# Calculated lattice parameter a, maximum zone-centre phonon frequency without LO shift and elastic constant C13 of crystals of space group P-3m1 that contain arsenic

I used VASP with PBE to calculate the lattice parameter a, maximum zone-centre phonon frequency without LO shift and elastic constant C13 for 6 crystals of space group P-3m1 that contain arsenic. The table gives the values I obtained.

```
crystal     a (Å)  max. phonon at Γ, no LO shift (cm⁻¹)  C13 (GPa)
Hf2As2S     3.750                                   265        1.4
CaMg2As2    4.378                                   269       24.8
GaIn2SbAs2  3.998                                   134       46.5
BaMg2As2    4.518                                   263       24.1
CaCd2As2    4.451                                   178       27.2
CoAuAs2     3.846                                   206       75.6
```

I found the highest maximum zone-centre phonon frequency without LO shift for CaMg2As2, at 269 cm⁻¹, while the lowest belongs to GaIn2SbAs2, at 134 cm⁻¹. There is a rough trend in the table. The crystals with a higher elastic constant C13 usually have a lower maximum zone-centre phonon frequency without LO shift. For CaMg2As2 and Hf2As2S, the relation is reversed. The elastic constant C13 of CaMg2As2 is higher (24.8 GPa against 1.4 GPa), but its maximum zone-centre phonon frequency without LO shift is higher (269 cm⁻¹ against 265 cm⁻¹).